Computed maximum atomic spin moment, maximum gap near the Fermi level, outward shift of the neighbours and defect formation energy for point defects in crystals that contain oxygen

The following table contains the maximum atomic spin moment, maximum gap near the Fermi level, outward shift of the neighbours and defect formation energy of 11 point defects in crystals that contain oxygen. These values were obtained by calculation with PBE, run in VASP.

```
crystal	crystal structure	defect	max. spin moment of an atom (μB)	max. gap near the Fermi level (eV)	mean outward shift of neighbours (Å)	defect formation energy (eV)
ZrHf3O8	Pmm2	Hf vacancy (site 1 of 2), cell of 23 atoms	0.595	3.5	0.196	16.1
RbLi6BiO6	R-3m	Li vacancy, cell of 27 atoms	0.106	2.9	0.126	4.2
GdH3O3	P6_3/m	O vacancy, cell of 27 atoms	6.793	2.8	-1.007	3.8
Li6ZnO4	P4_2/nmc	Zn-on-Li antisite (site 2 of 2), cell of 44 atoms	0.145	2.7	0.087	3.5
MgGa2O4	spinel	Mg vacancy, cell of 27 atoms	0.394	2.6	0.131	8.6
Na5ReO6	C2/m	Na vacancy (site 3 of 3), cell of 35 atoms	0.163	2.2	0.086	3.6
MgZn2O3	Cm	Zn vacancy (site 1 of 4), cell of 23 atoms	0.348	1.6	0.194	5.5
MgTi2MnO6	R3	Ti-on-Mn antisite, cell of 40 atoms	4.310	0.8	-0.089	-1.9
ScFeO3	R3c	Fe-on-Sc antisite, cell of 40 atoms	3.784	0.8	-0.061	5.8
AlGaCu2O4	P-3m1	Cu-on-Ga antisite, cell of 32 atoms	0.764	0.8	0.032	3.3
VInSi2O8	I-4m2	Si vacancy (site 1 of 2), cell of 35 atoms	0.956	0.7	0.235	10.8
```

Crystals with a higher defect formation energy tended to have a larger outward shift of the neighbours as well. This tendency did not hold for the O vacancy in GdH3O3 and the Cu-on-Ga antisite in AlGaCu2O4. Although the O vacancy in GdH3O3 had the higher defect formation energy (3.8 eV against 3.3 eV), its outward shift of the neighbours of -1.007 Å was smaller than the 0.032 Å of the Cu-on-Ga antisite in AlGaCu2O4. No crystal in the table exceeded the Si vacancy in VInSi2O8 in outward shift of the neighbours (0.235 Å), and none fell below the O vacancy in GdH3O3 (-1.007 Å).